Computed Young's modulus, elastic constant C44, density and formation energy of selected crystals that contain zirconium

We computed the Young's modulus, elastic constant C44, density and formation energy of 14 crystals that contain zirconium with MACE-MPA-0+D3(BJ) in MACE 0.3.16. The values are listed below.

```
crystal      structure  Young's modulus (GPa)  C44 (GPa)  density (g/cm³)  formation energy (eV/atom)
ZrTiPb2O6        Fm-3m                     58          1            8.044                       -2.55
ZrHfGe2O8          I-4                    248         78            7.124                       -2.82
Ba2ZrPbO6       P4/mmm                    180         62            7.111                       -2.70
CsZr2BiO6       P4/mmm                    112         14            6.956                       -2.65
Ba2ZrPdO6        Fm-3m                    184         64            6.706                       -2.53
Ba2ZrSnO6       P4/mmm                    216         80            6.521                       -2.97
Zr2Hf3Se7S3       P3m1                     58         10            6.435                       -1.46
BaSrZrSnO6      P4/mmm                    219         75            6.103                       -2.96
Ba2ZrTiO6        Fm-3m                    236         94            6.064                       -3.39
BaSrZr2O6        Fm-3m                    227         75            5.625                       -3.45
SrZrAl2O6       P4/mmm                    327        142            5.411                       -3.16
ZrGe2SnO6          R3m                    106         29            5.233                       -2.06
Sr3ZrTi2O9       P-3m1                    252        109            5.129                       -3.40
ZrSeS             P3m1                     56          8            4.794                       -1.50
```

Of all entries, SrZrAl2O6 shows the highest Young's modulus, at 327 GPa, while ZrSeS shows the lowest Young's modulus, at 56 GPa. Looking down the table, one sees that the elastic constant C44 mostly follows the Young's modulus: crystals with a higher Young's modulus usually have a higher elastic constant C44. The trend does not hold for BaSrZr2O6 and Ba2ZrSnO6. Although BaSrZr2O6 has the higher Young's modulus of the two (227 GPa against 216 GPa), its elastic constant C44 is lower than that of Ba2ZrSnO6 (75 GPa against 80 GPa). The mean Young's modulus is 256 GPa for the 4 crystals that contain strontium and 145 GPa for all other entries. Whether all of these crystals can be made is not something these calculations show, and some exist only on paper.